Listed below are the surface energy and mean nearest-neighbour distance of 13 films that contain silicon. All values were calculated with CHGNet 0.3.0 using the chgnet package.

| crystal | crystal structure | film | surface energy (J/m²) | mean nearest-neighbour distance (Å) |
|---|---|---|---|---|
| SiO2(001) | rutile | 6.7 Å | 2.184 | 1.712 |
| Si2N2O(110) | Cmc2_1 | 9.4 Å | 1.577 | 1.669 |
| NiSi(010) | Pnma | 6.8 Å | 1.329 | 2.261 |
| NaSi2N3(110) | Cmc2_1 | 4.8 Å | 1.110 | 1.821 |
| FeSi(001) | P2_13 | 4.4 Å | 1.095 | 2.274 |
| SnSiO4(010) | Cmmm | 15.9 Å | 1.012 | 1.851 |
| PtIrSiGe(010) | P2_1/m | 5.4 Å | 0.871 | 2.420 |
| CeFeSi(100) | P4/nmm | 8.0 Å | 0.856 | 2.458 |
| Mn2SiGe(100) | P2_1 | 13.8 Å | 0.815 | 2.382 |
| PtSi(010) | Pnma | 5.5 Å | 0.797 | 2.409 |
| Ta3SiGe5(001) | C2 | 6.8 Å | 0.754 | 2.665 |
| Si3C(11-20) | P3m1 | 6.8 Å | 0.730 | 1.981 |
| Rb2SiI5Br(100) | I4mm | 3.9 Å | 0.048 | 2.874 |

A tendency is seen for the surface energy to be lower in crystals whose mean nearest-neighbour distance is larger. An exception is PtIrSiGe(010): its mean nearest-neighbour distance is larger than that of Si3C(11-20) (2.420 Å against 1.981 Å), yet its surface energy is higher (0.871 J/m² against 0.730 J/m²). For the 3 crystals that contain oxygen, the surface energy averages 1.591 J/m². The remaining crystals average 0.841 J/m². SiO2(001) has the highest surface energy of the table, 2.184 J/m², and Rb2SiI5Br(100) the lowest, 0.048 J/m².